### Ionisation energy, minimum direct gap and mean nearest-neighbour distance computed for films with (11-20) faces

Below are calculated values of the ionisation energy, minimum direct gap and mean nearest-neighbour distance for 13 films with (11-20) faces, obtained with PBEsol in GPAW 26.7.0.

```json
[
  {"crystal": "Li2AlCuAs2(11-20)", "crystal structure": "R3m", "film": "8.3 Å", "ionisation energy (eV)": 3.910, "minimum direct gap (eV)": 0.9, "mean nearest-neighbour distance (Å)": 2.44},
  {"crystal": "TiSiC2(11-20)", "crystal structure": "R3m", "film": "9.5 Å", "ionisation energy (eV)": 4.289, "minimum direct gap (eV)": 1.0, "mean nearest-neighbour distance (Å)": 1.89},
  {"crystal": "Pb2TeS(11-20)", "crystal structure": "P3m1", "film": "4.3 Å", "ionisation energy (eV)": 4.787, "minimum direct gap (eV)": 1.2, "mean nearest-neighbour distance (Å)": 2.78},
  {"crystal": "In2BiP(11-20)", "crystal structure": "R3m", "film": "4.4 Å", "ionisation energy (eV)": 4.871, "minimum direct gap (eV)": 1.5, "mean nearest-neighbour distance (Å)": 2.59},
  {"crystal": "GaAlAs2(11-20)", "crystal structure": "–", "film": "8 Å, As at the surface", "ionisation energy (eV)": 5.205, "minimum direct gap (eV)": 1.4, "mean nearest-neighbour distance (Å)": 2.44},
  {"crystal": "Al2Ga2InAs5(11-20)", "crystal structure": "R3m", "film": "4.1 Å", "ionisation energy (eV)": 5.389, "minimum direct gap (eV)": 1.8, "mean nearest-neighbour distance (Å)": 2.43},
  {"crystal": "HgSe(11-20)", "crystal structure": "wurtzite", "film": "8.7 Å", "ionisation energy (eV)": 5.447, "minimum direct gap (eV)": 0.8, "mean nearest-neighbour distance (Å)": 2.60},
  {"crystal": "CdTe(11-20)", "crystal structure": "wurtzite", "film": "6.9 Å", "ionisation energy (eV)": 5.476, "minimum direct gap (eV)": 1.9, "mean nearest-neighbour distance (Å)": 2.75},
  {"crystal": "ZnCdO2(11-20)", "crystal structure": "R3m", "film": "10.1 Å", "ionisation energy (eV)": 5.736, "minimum direct gap (eV)": 0.7, "mean nearest-neighbour distance (Å)": 1.97},
  {"crystal": "Mg3Zn5Ge2O10(11-20)", "crystal structure": "–", "film": "8 Å, Ge at the surface", "ionisation energy (eV)": 5.749, "minimum direct gap (eV)": 2.3, "mean nearest-neighbour distance (Å)": 1.98},
  {"crystal": "GaP(11-20)", "crystal structure": "wurtzite", "film": "3.9 Å", "ionisation energy (eV)": 5.845, "minimum direct gap (eV)": 2.0, "mean nearest-neighbour distance (Å)": 2.31},
  {"crystal": "CdO(11-20)", "crystal structure": "wurtzite", "film": "5.5 Å", "ionisation energy (eV)": 5.850, "minimum direct gap (eV)": 0.9, "mean nearest-neighbour distance (Å)": 2.12},
  {"crystal": "Mg2TeSe(11-20)", "crystal structure": "–", "film": "9 Å, Se at the surface", "ionisation energy (eV)": 6.099, "minimum direct gap (eV)": 2.7, "mean nearest-neighbour distance (Å)": 2.58}
]
```

The mean nearest-neighbour distance is largest for Pb2TeS(11-20) (2.78 Å) and smallest for TiSiC2(11-20) (1.89 Å). Sorting the crystals by mean nearest-neighbour distance gives no clear ordering of the ionisation energy. A similar mean nearest-neighbour distance, 2.59 Å for In2BiP(11-20) and 2.58 Å for Mg2TeSe(11-20), does not mean a similar ionisation energy here: the values are 4.871 eV and 6.099 eV.